Minimum direct gaps for a set of crystals that contain barium

The table below lists the minimum direct gaps of 9 crystals that contain barium, calculated with LDA in PySCF. The crystal structures were relaxed beforehand with PBEsol, a different method from the one used for these calculations. Unlike the other columns, the mean atomic mass comes straight from the formula and not from the calculations.

| crystal | minimum direct gap (eV) | mean atomic mass (u) |
|---|---|---|
| BaCl2 (Pnma) | 5.117 | 69.4 |
| BaBr2 (Pnma) | 4.311 | 99.0 |
| BaHF (half-Heusler) | 3.648 | 52.4 |
| BaI2 (Pnma) | 3.464 | 130.4 |
| BaCuSF (P4/nmm) | 1.526 | 63.0 |
| BaCuSeF (P4/nmm) | 1.362 | 74.7 |
| BaTiCO (P3m1) | 1.202 | 53.3 |
| BaCuTeF (P4/nmm) | 0.873 | 86.9 |
| BaLiSb (P6_3/mmc) | 0.821 | 88.7 |

The minimum direct gap does not follow the mean atomic mass in any clear way here. The minimum direct gap ranges from 0.821 eV for BaLiSb to 5.117 eV for BaCl2.